This data set lists the bulk modulus, formation energy and Poisson's ratio of 10 crystals that contain molybdenum. All values were calculated with PET-MAD-S 1.6+D3(BJ) in UPET 0.3.1.

```
crystal     structure  bulk modulus (GPa)  formation energy (eV/atom)  Poisson's ratio
Mo2TeSe3       Pmc2_1                  42                      -0.630            0.179
WMoSe3S        Pmn2_1                  43                      -0.767            0.192
WMoTe2S2           Cm                  52                      -0.548            0.204
WMo3S8           Pmm2                  63                      -1.057            0.211
NbReMo2S8          Pm                  54                      -1.029            0.225
Mo4Te3S5           Pm                  45                      -0.724            0.227
TiMo3Se2S6         Cm                  42                      -1.071            0.238
WMoTe2Se2      Pmn2_1                  40                      -0.376            0.243
WMoTeS3            Cm                  53                      -0.817            0.246
MoAsBr            R3m                  58                      -0.360            0.304
```

Within this table, bulk modulus and formation energy show no clear relationship. Taking only the 7 crystals that contain sulfur, the mean formation energy comes to -0.859 eV/atom. The other crystals give a mean of -0.455 eV/atom. At -0.360 eV/atom, the formation energy of MoAsBr is the highest in the table, whereas that of TiMo3Se2S6, at -1.071 eV/atom, is the lowest.